Minimum optical phonon frequency and mean nearest-neighbour distance across crystals that contain magnesium

Below are minimum optical phonon frequency and mean nearest-neighbour distance of 8 crystals that contain magnesium. All values come from SevenNet-l3i5 calculations in SevenNet.

```
crystal        structure  min. optical phonon at Γ (cm⁻¹)  mean nearest-neighbour distance (Å)
MgH2SeO5            C2/c                            64.60                                1.488
Mg2GeO4            I-42d                           108.99                                1.840
Mg2TiGeO6           C2/m                          -197.11                                1.962
MgTiN2          P6_3/mmc                           -46.47                                2.151
Mg6Se5S               R3                            62.21                                2.543
Mg3Zn2S5          I4/mmm                           -72.39                                2.583
MgCu2        cubic Laves                            84.95                                2.627
Ba4Mg2P3Cl3         C2/m                           -37.29                                2.782
```

Of the crystals listed, Ba4Mg2P3Cl3 has the largest mean nearest-neighbour distance (2.782 Å) and MgH2SeO5 the smallest mean nearest-neighbour distance (1.488 Å). No clear link between the mean nearest-neighbour distance and the minimum optical phonon frequency appears here. For Mg3Zn2S5 and MgCu2, the mean nearest-neighbour distance is nearly equal (2.583 Å, 2.627 Å), whereas the minimum optical phonon frequency is clearly not (-72.39 cm⁻¹, 84.95 cm⁻¹). In the phonon table, a negative frequency stands for an imaginary one. Any structure that has such a frequency is not stable in this form.